The table below lists the minimum direct gap and effective electron mass of 6 crystals of space group Amm2 that contain phosphorus, as calculated with r2SCAN in GPAW 26.7.0. The mean atomic mass is included for reference. It is obtained from the formula, not from the calculations.

| crystal | mean atomic mass (u) | minimum direct gap (eV) | electron mass (mₑ) |
|---|---|---|---|
| VIn2PO8 | 37 | 3.74 | 0.58 |
| Li5PS4Cl2 | 22 | 3.18 | 1.19 |
| Ag5PS4Cl2 | 64 | 2.12 | 0.25 |
| Al4As3P | 45 | 1.77 | 0.31 |
| SnP2H5CI3 | 48 | 1.61 | 0.33 |
| AlIn3Sb2P2 | 85 | 0.39 | 0.06 |

Li5PS4Cl2 is found to have the largest effective electron mass in the table (1.19 mₑ), while AlIn3Sb2P2 has the smallest (0.06 mₑ). As a rule, the crystals with the larger effective electron mass are those with the lower mean atomic mass. SnP2H5CI3 and Al4As3P run against this tendency. Although SnP2H5CI3 has the larger effective electron mass (0.33 mₑ, compared with 0.31 mₑ for Al4As3P), its mean atomic mass of 48 u is higher than the 45 u of Al4As3P. Whether each of these crystals can actually be made is not established by such calculations. Some are known only on paper.